Calculated volume per atom and density of crystals of space group P6_3/mmc

Below are the volume per atom and density of 11 crystals of space group P6_3/mmc. They were calculated with LDA. The program was VASP. Mean atomic mass comes directly from the formula. The calculations do not produce it.

| crystal | volume per atom (Å³) | mean atomic mass (u) | density (g/cm³) |
|---|---|---|---|
| Na | 33.3 | 22.99 | 1.15 |
| CaSe | 29.9 | 59.52 | 3.31 |
| In2Sb | 25.4 | 117.13 | 7.65 |
| Sc | 22.6 | 44.96 | 3.31 |
| ZnS | 18.5 | 48.72 | 4.36 |
| TaS2 | 17.9 | 81.69 | 7.59 |
| ZrP | 17.8 | 61.10 | 5.69 |
| Al | 15.9 | 26.98 | 2.83 |
| NaH | 15.3 | 12.00 | 1.31 |
| Os | 13.8 | 190.23 | 22.91 |
| Be | 7.6 | 9.01 | 1.98 |

In this table, the mean atomic mass and the volume per atom show no clear relation. Among these crystals, the volume per atom is largest for Na (33.3 Å³). It is smallest for Be (7.6 Å³).